Below are 12 films with (11-20) faces. Their surface energy, work function and density of states near the Fermi level come from calculations with PBE in VASP 6.6.1.

```
crystal           crystal structure    film  surface energy (J/m²)  work function (eV)  DOS within 0.2 eV of the Fermi level (states/eV per atom)
Ti3WC4(11-20)                  R-3m   7.7 Å                    3.2               4.023                                                       0.37
Pt(11-20)                       hcp   4.1 Å                    1.8               5.279                                                       2.42
Zr4CN3(11-20)                  R-3m   4.9 Å                    2.9               3.097                                                       0.50
Sr2N(11-20)                    R-3m   9.6 Å                    0.6               2.244                                                       0.41
ZrTe(11-20)                 WC type  11.4 Å                    1.0               3.639                                                       0.59
HfNbC2(11-20)                 P-6m2   9.6 Å                    3.3               3.700                                                       0.62
Zn2Cu5(11-20)                  R-3m   3.9 Å                    1.3               4.104                                                       0.38
SrZnAlSi2(11-20)               P3m1   6.2 Å                    0.7               3.456                                                       0.29
MnB2(11-20)                  P6/mmm   4.5 Å                    2.5               5.570                                                       0.47
Ti(11-20)                       hcp   4.4 Å                    1.9               3.357                                                       1.88
NbVN2(11-20)                   P3m1   9.3 Å                    1.4               3.824                                                       0.75
NbVCN(11-20)                   P3m1   7.3 Å                    2.5               3.928                                                       0.82
```

In this table, the density of states near the Fermi level and the surface energy do not seem to be related. Of all the crystals, Pt(11-20) has the highest density of states near the Fermi level (2.42 states/eV per atom). SrZnAlSi2(11-20) has the lowest density of states near the Fermi level (0.29 states/eV per atom).